### Computed minimum optical phonon frequency, volume per atom, bulk modulus and shear modulus for crystals that contain vanadium

The table lists the minimum optical phonon frequency, volume per atom, bulk modulus and shear modulus of 10 crystals that contain vanadium, calculated with PET-OMat-S in UPET 0.3.1.

```
crystal             min. optical phonon at Γ (cm⁻¹)  volume per atom (Å³)  bulk modulus (GPa)  shear modulus (GPa)
VCrSi2 (P2_1)                                163.26                  12.7               174.5                   96
VCr2N3 (P-3m1)                               107.28                   8.8               282.4                  116
V2MnCuSe7 (C2)                                31.63                  23.9                36.3                   10
Hf2TiVO8 (Pm)                                 21.77                  18.8                90.1                   24
TaV4N5 (P-6m2)                               110.68                   9.1               346.1                  243
VAu7 (Fm-3m)                                  43.91                  17.7               131.5                   16
V2AgSb3 (P-4m2)                               65.16                  19.8                98.1                   38
ZrV2C3 (I4/mmm)                              199.51                  10.5               240.4                  155
TaVB2 (R-3m)                                 225.17                  11.0               237.8                  145
V4Ni4Si3Sn (P-43m)                           129.88                  14.5               153.3                   74
```

A higher bulk modulus is, for most entries, accompanied by a smaller volume per atom. The trend does not hold for TaV4N5 and VCr2N3. Although the bulk modulus of TaV4N5, 346.1 GPa, is higher than that of VCr2N3, 282.4 GPa, the volume per atom of TaV4N5 (9.1 Å³) is larger than that of VCr2N3 (8.8 Å³). No crystal in the table exceeds the volume per atom of V2MnCuSe7 (23.9 Å³), and none falls below that of VCr2N3 (8.8 Å³).